### Distance to the site's neighbours and change in volume per atom of point defects in crystals that contain barium

The table lists distance to the site's neighbours and change in volume per atom for 14 point defects in crystals that contain barium. We compute every value with r2SCAN, running the unnamed code.

```
crystal     crystal structure                      defect  mean distance to neighbours (Å)  change in volume (%)
Ba2ZrTiO6                Amm2  Sr-doped, cell of 40 atoms                             2.89                 −0.67
BaO                 NiAs type                    6.25% Br                             3.08                  4.85
BaBe3O4                 P-62c   N-doped, cell of 64 atoms                             1.72                  0.41
BaSrTi2O6                  Cm  La-doped, cell of 40 atoms                             2.72                 −0.90
BaGeB2O6                  R-3  Ga-doped, cell of 70 atoms                             1.96                  0.35
Ba2CaMoO6                I4/m  La-doped, cell of 30 atoms                             2.91                 −0.93
BaZrO3                 I4/mcm  Bi-doped, cell of 40 atoms                             2.20                  1.39
BaSi2                    Pnma                     6.25% F                             2.62                 −2.05
BaSn2PbO6                Amm2                     16.7% F                             2.36                 10.94
BaNi2As2O8                R-3  Al-doped, cell of 52 atoms                             1.91                  0.25
BaSrSi4                 P-3m1  Ni-doped, cell of 24 atoms                             2.19                 −2.20
BaSrCd4P4                C2/m  Ge-doped, cell of 30 atoms                             2.70                  0.73
Ba2CuHgS4              P4/mmm   P-doped, cell of 32 atoms                             2.34                 −1.41
BaSb2O6                 P-31m  Sr-doped, cell of 54 atoms                             2.64                 −1.26
```

The distance to the site's neighbours runs from 1.72 Å for N-doped BaBe3O4 up to 3.08 Å for BaO with 6.25% Br. We find no clear link between change in volume per atom and distance to the site's neighbours across this table.